Using GPAW 26.7.0 with PBE, we obtained the defect formation energy and density of states near the Fermi level of 6 beryllium vacancies, listed in the table below.

```
crystal	crystal structure	defect	defect formation energy (eV)	DOS within 0.4 eV of the Fermi level (states/eV per atom)
Be5Pd	Imm2	Be vacancy (site 3 of 3), −0.5% biaxial strain in the (110) plane, cell of 35 atoms	1.1	0.147
Be4AlCu	Imm2	Be vacancy (12-fold site), −4.5% biaxial strain in the (110) plane, cell of 35 atoms	0.2	0.186
HfMnBe24	C2/m	Be vacancy (site 3 of 10), cell of 25 atoms	1.3	0.225
TiBe12	I4/mmm	Be vacancy (12-fold site), cell of 25 atoms	1.6	0.225
HfBe5	P6/mmm	Be vacancy (8-fold site), cell of 53 atoms	2.5	0.268
LiBe2	cubic Laves	Be vacancy, cell of 47 atoms	1.3	0.271
```

The Be vacancy in LiBe2 reaches the highest density of states near the Fermi level in the table (0.271 states/eV per atom), while the Be vacancy in Be5Pd has the lowest (0.147 states/eV per atom). Crystals with a higher density of states near the Fermi level mostly have a higher defect formation energy as well.

The Be vacancy in LiBe2 and the Be vacancy in TiBe12 go against this tendency. The Be vacancy in LiBe2 has the higher density of states near the Fermi level (0.271 states/eV per atom against 0.225 states/eV per atom), yet its defect formation energy, 1.3 eV, is lower than that of the Be vacancy in TiBe12, 1.6 eV. The Be vacancy in HfBe5 and the Be vacancy in LiBe2 nearly match in density of states near the Fermi level (0.268 states/eV per atom and 0.271 states/eV per atom). In defect formation energy they are clearly apart, with 2.5 eV for the Be vacancy in HfBe5 and 1.3 eV for the Be vacancy in LiBe2.